**Band gap, density and lattice parameter c for crystals of space group R3 that contain oxygen: calculated values**

For 15 crystals of space group R3 that contain oxygen, we calculated band gap, density and lattice parameter c with rev-vdW-DF2 as implemented in VASP, and the results are collected below.

```
crystal	band gap (eV)	density (g/cm³)	c (Å)
VIr3O6	0.2	11.03	13.643
MgHf2GeO6	3.0	7.42	14.400
AlIn3O6	1.7	6.61	14.119
WSiSnO6	1.3	6.01	13.777
NbSn2BiO6	2.0	5.93	19.612
MgGeSn2O6	1.9	5.75	14.580
TiZn2GeO6	2.5	5.74	13.455
MoSiSnO6	0.0	5.47	13.853
GeSn3O6	2.6	5.30	19.944
CrSiSnO6	0.0	5.12	13.174
Ge3SnO6	2.9	4.90	19.452
Ti3VO6	0.0	4.69	14.019
MgTi2GeO6	1.6	4.33	14.307
TiAl3O6	0.0	4.07	13.275
MgSi2GeO6	3.0	3.55	18.047
```

For the density, the extremes are VIr3O6 (11.03 g/cm³) and MgSi2GeO6 (3.55 g/cm³). There is no obvious pattern linking the density to the band gap in these results. Here the density increases step by step as one element moves down its group: CrSiSnO6 5.12 g/cm³, MoSiSnO6 5.47 g/cm³, WSiSnO6 6.01 g/cm³.